# Crystals that contain aluminium: band gaps

Using GLLB-SC in GPAW, we obtained the band gaps of 12 crystals that contain aluminium. The table shows them. Before these calculations, all structures had been relaxed with PBE. Mean atomic masses are taken from the formula alone.

```
crystal             mean atomic mass (u)  band gap (eV)
Al2InN3 (P3m1)                     35.13          2.230
CaLiAlF6 (P-31c)                   20.89         13.536
GaAlN2 (Pmm2)                      31.18          3.936
ScAl2GaO6 (R3)                     26.46          7.311
Al3Ga3AsP5 (P1)                    43.33          2.496
AlGa3In4As2P6 (Pm)                 64.44          0.702
Sc3AlIn2N6 (C2/m)                  39.63          3.460
CaLiAlF6 (P312)                    20.89         13.513
AlGa4P5 (Imm2)                     46.07          2.608
AlGa2In3N6 (Cm)                    49.58          1.386
AlB5N6 (R3)                        13.76          7.925
Al2HgS4 (spinel)                   54.68          2.299
```

The band gap ranges from 0.702 eV for AlGa3In4As2P6 to 13.536 eV for CaLiAlF6 (P-31c). Band gap and mean atomic mass mostly run in opposite directions. A larger band gap usually comes with a lower mean atomic mass. Compare AlGa4P5 with Al2InN3. The band gap of AlGa4P5 is larger, at 2.608 eV against 2.230 eV. But its mean atomic mass is higher, at 46.07 u against 35.13 u.